Computed Fermi velocity, density of states near the Fermi level, net spin moment per atom and degree of spin polarisation near the Fermi level for a set of crystals that contain aluminium

We begin with a table of 10 crystals that contain aluminium and their Fermi velocity, density of states near the Fermi level, net spin moment per atom and degree of spin polarisation near the Fermi level. The values come from calculations with PBE, carried out in SIESTA 5.4.2. The crystal structures were relaxed beforehand with PBEsol, a different method from the one used for these values.

| crystal | structure | mean Fermi velocity (×10⁵ m/s) | DOS within 0.2 eV of the Fermi level (states/eV per atom) | net moment per atom (μB) | degree of spin polarisation (%) |
|---|---|---|---|---|---|
| AlCo2Ag | Heusler | 2.2 | 1.31 | 0.383 | 61.49 |
| CrAlCo2 | Heusler | 1.3 | 0.93 | 0.750 | 99.30 |
| AlCo2Ir | Immm | 2.4 | 0.99 | 0.871 | 56.82 |
| AlFe | CsCl type | 3.2 | 1.06 | 0.361 | 76.43 |
| AlCoNi | I4mm | 1.8 | 1.40 | 0.311 | 60.66 |
| AlCoRh | P3m1 | 2.9 | 0.90 | 0.368 | 38.89 |
| AlCo2Ni | C2/m | 2.2 | 1.25 | 0.703 | 61.31 |
| Al2CoRh | P4/mmm | 3.7 | 0.34 | 0.056 | 28.44 |
| AlCo | WC type | 4.5 | 0.64 | 0.305 | 15.19 |
| MnAl2Co | P4/mmm | 3.8 | 0.45 | 0.525 | 1.97 |

There is a tendency in the table for the Fermi velocity to be lower where the density of states near the Fermi level is higher. AlCo2Ag and CrAlCo2 are one example that goes against this tendency. AlCo2Ag has the higher density of states near the Fermi level (1.31 states/eV per atom against 0.93 states/eV per atom), but its Fermi velocity is higher: 2.2 ×10⁵ m/s against 1.3 ×10⁵ m/s. Among the crystals in the table, AlCoNi has the highest density of states near the Fermi level (1.40 states/eV per atom), and Al2CoRh has the lowest density of states near the Fermi level (0.34 states/eV per atom).